The table gives the effective electron mass, minimum direct gap and effective hole mass of 11 crystals that contain oxygen, all of which I computed at the GLLB-SC level using GPAW 26.7.0. Before these calculations, I relaxed the crystal structures with a different method, PBEsol.

| crystal | electron mass (mₑ) | minimum direct gap (eV) | hole mass (mₑ) |
|---|---|---|---|
| ScGaO3 (P6_3/mmc) | 0.425 | 5.452 | 1.35 |
| LiCNO (R3m) | 0.687 | 8.188 | 1.86 |
| MgZrB2O6 (R-3) | 2.125 | 7.802 | 3.37 |
| Ba2SnO4 (I4/mmm) | 0.463 | 5.560 | 1.84 |
| MgSiO3 (R-3) | 0.441 | 9.885 | 2.59 |
| CaHfAl2O6 (Imm2) | 1.288 | 7.159 | 1.40 |
| SnPbO3 (cubic perovskite) | 0.304 | 4.698 | 1.09 |
| CO2 (C2/c) | 1.136 | 10.869 | 2.08 |
| Mg2ZnO3 (I4/mmm) | 0.354 | 5.345 | 0.92 |
| CO2 (I-42d) | 1.071 | 12.088 | 1.63 |
| RbCdH2I3O (Cc) | 0.360 | 4.433 | 0.87 |

In terms of effective hole mass, MgZrB2O6 (3.37 mₑ) and RbCdH2I3O (0.87 mₑ) mark the two ends of the set. Crystals with a larger effective hole mass tend to have a larger minimum direct gap as well. An exception: MgZrB2O6 has a larger effective hole mass than CO2 (I-42d) (3.37 mₑ against 1.63 mₑ), yet its minimum direct gap of 7.802 eV is smaller than the 12.088 eV of CO2 (I-42d). I find a mean effective hole mass of 2.29 mₑ for the 3 crystals that contain magnesium, and of 1.52 mₑ for all others. I stress that calculations of this kind cannot tell whether every crystal here can be synthesised. Some are known only on paper.